**The bulk modulus and longitudinal speed of sound of crystals of 5 elements**

For 12 crystals of 5 elements, the bulk modulus and longitudinal speed of sound were calculated with MACE-MPA-0 using MACE, and the results are collected in the following table.

| crystal | structure | bulk modulus (GPa) | longitudinal speed of sound (km/s) |
|---|---|---|---|
| BaSrCuTeO2 | P4mm | 59.0 | 4.16 |
| CsRbTl2Bi4O8 | C2 | 14.1 | 1.85 |
| BaTiSnPbO6 | Imm2 | 61.2 | 4.01 |
| Cs2K3AgTeO2 | P-4m2 | 20.6 | 3.15 |
| NiPtRu2Si3Ge | Pm | 169.6 | 5.52 |
| Al2GaIn3Sb4As2 | Cm | 48.3 | 3.97 |
| AlGa2InCu2O8 | Pm | 160.2 | 6.17 |
| ZrHfTi2Mo2N6 | Pm | 244.1 | 6.74 |
| AlGa3In2As5P | Cm | 61.3 | 4.55 |
| HfSiGeSnO8 | Pmmm | 197.6 | 7.11 |
| LaYTaNbO8 | C2 | 128.0 | 5.63 |
| ZrHfTiGeO8 | P2 | 168.2 | 6.43 |

The longitudinal speed of sound and the bulk modulus broadly rise together. Where the longitudinal speed of sound is higher, the bulk modulus is usually higher too. Comparing AlGa2InCu2O8 with NiPtRu2Si3Ge shows a departure from the tendency: AlGa2InCu2O8 has the higher longitudinal speed of sound (6.17 km/s versus 5.52 km/s) but the lower bulk modulus (160.2 GPa versus 169.6 GPa). For the 3 crystals that contain hafnium, the longitudinal speed of sound averages 6.76 km/s. The remaining entries average 4.33 km/s. Whether all of these crystals can be made is not something calculations of this kind can show, and some exist only on paper.